**Table of Fermi velocity and maximum atomic spin moment for crystals of two elements**

This table holds Fermi velocity and maximum atomic spin moment for 11 crystals of two elements, each obtained from r2SCAN calculations run in VASP. Before the calculations, each structure was relaxed using PBEsol.

```
crystal           mean Fermi velocity (×10⁵ m/s)  max. spin moment of an atom (μB)
MnCo3 (R-3m)                                 4.8                               3.3
FeNi (I4_1/amd)                              3.2                               2.9
AlFe3 (Fm-3m)                                3.1                               2.5
AlCo3 (Fm-3m)                                3.5                               2.0
Co2Pd (Immm)                                 3.2                               2.0
CoNi (WC type)                               3.6                               1.9
Mn3Si (Fm-3m)                                2.9                               1.7
CoRu2 (fluorite)                             3.5                               1.4
NiPd (WC type)                               2.4                               0.9
NiPd (Pmmn)                                  2.8                               0.9
NiCu (CsCl type)                             2.1                               0.2
```

Of all entries, MnCo3 reaches the largest maximum atomic spin moment (3.3 μB), while NiCu has the smallest (0.2 μB). Crystals with a larger maximum atomic spin moment mostly have a higher Fermi velocity as well. Counterexample: FeNi, maximum atomic spin moment 2.9 μB, Fermi velocity 3.2 ×10⁵ m/s, against CoNi, maximum atomic spin moment 1.9 μB, Fermi velocity 3.6 ×10⁵ m/s. The maximum atomic spin moment is larger for FeNi, the Fermi velocity lower. Another case is AlFe3 against CoRu2. The maximum atomic spin moment is 2.5 μB for AlFe3 and 1.4 μB for CoRu2, so AlFe3 has the larger maximum atomic spin moment. Its Fermi velocity, however, is lower, at 3.1 ×10⁵ m/s compared with 3.5 ×10⁵ m/s for CoRu2. The 5 crystals that contain nickel have a mean maximum atomic spin moment of 1.4 μB, the others one of 2.1 μB.